Crystals of space group Fm-3m that contain sulfur: density, mean nearest-neighbour distance, density of states near the Fermi level and formation energy

The table below lists the density, mean nearest-neighbour distance, density of states near the Fermi level and formation energy of 8 crystals of space group Fm-3m that contain sulfur. All values were calculated with PBEsol in VASP. It should be kept in mind that some of these crystals exist only on paper, and calculations like these do not show whether they can be made.

\begin{tabular}{lrrrr}
\hline
crystal & density (g/cm³) & mean nearest-neighbour distance (Å) & DOS within 0.2 eV of the Fermi level (states/eV per atom) & formation energy (eV/atom) \\
\hline
ScPb2AsS6 & 5.5 & 2.5610 & 0.547 & -0.3922 \\
ScPb2PS6 & 5.5 & 2.4599 & 0.456 & -0.4615 \\
LaYTi2S6 & 4.3 & 2.5074 & 0.418 & -1.5094 \\
La2TiPtS6 & 5.8 & 2.5325 & 0.412 & -1.2629 \\
YPb2PS6 & 5.6 & 2.4714 & 0.356 & -0.4816 \\
La2MnCrS6 & 5.0 & 2.4745 & 0.329 & -1.2739 \\
La2TiNiS6 & 5.0 & 2.4463 & 0.314 & -1.4032 \\
La2TiCoS6 & 5.1 & 2.4259 & 0.274 & -1.4225 \\
\hline
\end{tabular}

In the mean nearest-neighbour distance column, the top value is found for ScPb2AsS6 and the bottom value for La2TiCoS6, 2.5610 Å and 2.4259 Å respectively. As a rule, where the density of states near the Fermi level is higher, the mean nearest-neighbour distance is larger too. The tendency does not hold for ScPb2PS6 compared with La2TiPtS6. With 0.456 states/eV per atom its density of states near the Fermi level is higher than the 0.412 states/eV per atom of La2TiPtS6, while its mean nearest-neighbour distance of 2.4599 Å is smaller than 2.5325 Å.